# Data set on crystals that contain palladium, with formation energy, density and mean nearest-neighbour distance

Listed are 9 crystals that contain palladium with their formation energy, density and mean nearest-neighbour distance, as calculated in SevenNet with SevenNet-l3i5. The mean atomic mass needed no calculation beyond the formula.

| crystal | structure | formation energy (eV/atom) | density (g/cm³) | mean nearest-neighbour distance (Å) | mean atomic mass (u) |
|---|---|---|---|---|---|
| BaLaPd4As4 | C2/m | -0.849 | 7.928 | 2.669 | 100 |
| MgZnPd | Imma | -0.552 | 6.518 | 2.688 | 65 |
| CuPd2Sn | Heusler | -0.401 | 10.339 | 2.742 | 99 |
| AuPdSn2 | P-3m1 | -0.359 | 10.117 | 2.800 | 135 |
| MnPd3 | I4/mmm | -0.239 | 10.165 | 2.779 | 94 |
| PdPt2 | P-3m1 | -0.022 | 17.603 | 2.805 | 166 |
| CoPd | P3m1 | 0.046 | 10.198 | 2.593 | 83 |
| NiPd | CsCl type | 0.067 | 10.198 | 2.594 | 83 |
| Ni2Pd | P6_3/mmc | 0.137 | 9.786 | 2.446 | 75 |

On the whole, a higher mean atomic mass went with a larger mean nearest-neighbour distance in this table. CoPd and MgZnPd did not fit the tendency. CoPd had the higher mean atomic mass, 83 u against 65 u, and still the smaller mean nearest-neighbour distance, 2.593 Å against 2.688 Å. The largest mean nearest-neighbour distance was found for PdPt2, at 2.805 Å. The smallest mean nearest-neighbour distance was that of Ni2Pd, at 2.446 Å.